### Crystals of space group P4/nmm and their calculated formation energies

The following table holds calculated values. It gives the formation energies for 7 crystals of space group P4/nmm. The calculations used rev-vdW-DF2 in VASP. Unlike the other columns, the mean atomic mass does not come from the calculations. It is read off the formula.

```json
[
  {"crystal": "Cd2TeSe", "mean atomic mass (u)": 107.8, "formation energy (eV/atom)": -0.36},
  {"crystal": "CdSnS2", "mean atomic mass (u)": 73.8, "formation energy (eV/atom)": -0.36},
  {"crystal": "CuPbO2", "mean atomic mass (u)": 75.7, "formation energy (eV/atom)": -0.87},
  {"crystal": "CuGeO2", "mean atomic mass (u)": 42.0, "formation energy (eV/atom)": -0.88},
  {"crystal": "CuSnO2", "mean atomic mass (u)": 53.6, "formation energy (eV/atom)": -0.99},
  {"crystal": "MgSnO2", "mean atomic mass (u)": 43.8, "formation energy (eV/atom)": -1.96},
  {"crystal": "Sr2FeClO3", "mean atomic mass (u)": 44.9, "formation energy (eV/atom)": -2.47}
]
```

In most cases, the crystal with the higher mean atomic mass also has the higher formation energy. Sr2FeClO3 and CuGeO2 go against this tendency. The mean atomic mass of Sr2FeClO3 is higher, at 44.9 u against 42.0 u. Yet its formation energy is lower, at -2.47 eV/atom against -0.88 eV/atom. Going down the group in CuGeO2 -0.88 eV/atom, CuSnO2 -0.99 eV/atom, CuPbO2 -0.87 eV/atom, the formation energy neither rises nor falls all the way.